The table lists the density of states near the Fermi level and surface energy of 10 films with (110) faces that contain copper, all calculated with PBE in VASP 6.6.1.

| crystal | crystal structure | film | DOS within 0.2 eV of the Fermi level (states/eV per atom) | surface energy (J/m²) |
|---|---|---|---|---|
| CuSe2(110) | Pa-3 | 8.7 Å | 0.520 | 0.3 |
| Cu(110) | fcc | 3.9 Å | 0.336 | 1.5 |
| TiAlCu2(110) | P4mm | 8.3 Å | 0.892 | 1.5 |
| NiCuIrRu(110) | Pmm2 | 6.5 Å | 1.244 | 2.0 |
| Zn2NiCu(110) | P4/mmm | 5.8 Å | 0.510 | 1.3 |
| TiNiCu(110) | I4mm | 11.1 Å | 0.654 | 1.7 |
| Al2Cu(110) | Immm | 4.5 Å | 0.523 | 0.8 |
| Al2NiCu(110) | P4/mmm | 10.4 Å | 0.357 | 1.3 |
| CoCu2(110) | fluorite | 3.9 Å | 1.280 | 1.1 |
| ScInCu2(110) | Heusler | 6.8 Å | 0.679 | 1.3 |

Of all entries, NiCuIrRu(110) has the highest surface energy, 2.0 J/m², and CuSe2(110) the lowest, 0.3 J/m². In these data, the density of states near the Fermi level does not follow the surface energy in any clear way. The mean surface energy is 1.6 J/m² for the 4 crystals that contain nickel and 1.1 J/m² for the remaining ones.